## Calculated band gaps of crystals of space group R3m

The band gaps of the 8 crystals of space group R3m in the following table are calculated values, obtained with PBE as implemented in GPAW 26.7.0. The geometries were taken from an earlier relaxation with PBEsol. Unlike the other columns, the mean atomic mass is derived from the formula rather than calculated.

```
crystal     mean atomic mass (u)  band gap (eV)
HfTiPb2O6                     74           2.55
Pt4TeS7                       94           0.86
HgPbSeS                      130           0.55
GeSnTe2                      112           0.35
SrTiNi2As2                    67           0.00
ZnSnBi2                      151           0.00
HfTiGe                       100           0.00
Ga3InSb2P2                    79           0.00
```

Within this set, knowing the band gap of a crystal says little about its mean atomic mass.